Below are the formation energy and mean nearest-neighbour distance of 13 crystals of space group C2/m that contain antimony. The values are results of PBEsol calculations carried out with the unnamed code. Unlike the other columns, the mean atomic mass is not calculated but taken from the formula.

```
crystal        formation energy (eV/atom)  mean nearest-neighbour distance (Å)  mean atomic mass (u)
MnNiSb6                             −0.10                                2.532                 105.5
Sb4Te3Se3                           −0.18                                2.883                 110.7
Ru3OsSb8                            −0.20                                2.619                 122.3
Ni3Sn2Sb2                           −0.25                                2.575                  93.9
Ta5Sb2As2                           −0.40                                2.674                 144.2
Sr2CaMgCu4Sb4                       −0.56                                2.753                  81.7
Sb4PIO4                             −0.84                                2.297                  70.9
Bi4SbIO4                            −0.90                                2.495                 114.9
Sr2Sb2S3O2                          −1.60                                2.322                  60.8
Sr4IrSbO8                           −2.19                                2.125                  56.6
Cs2NbW2SbO12                        −2.24                                2.055                  57.8
Sr4RhSbO8                           −2.24                                2.118                  50.2
Sr4CoSbO8                           −2.29                                2.092                  47.1
```

The highest formation energy in the table is that of MnNiSb6, −0.10 eV/atom, and the lowest is that of Sr4CoSbO8, −2.29 eV/atom. Crystals with a larger mean nearest-neighbour distance mostly also have a higher formation energy. One exception is Sr2CaMgCu4Sb4. Its mean nearest-neighbour distance is larger than that of MnNiSb6 (2.753 Å against 2.532 Å), but its formation energy, −0.56 eV/atom, is lower than that of MnNiSb6, −0.10 eV/atom. Averaged over the 7 crystals that contain oxygen, the formation energy is −1.76 eV/atom, compared with −0.28 eV/atom for the remaining crystals. The formation energy increases steadily along Sr4CoSbO8 −2.29 eV/atom, Sr4RhSbO8 −2.24 eV/atom, Sr4IrSbO8 −2.19 eV/atom, in which a single element is replaced by the heavier members of its group.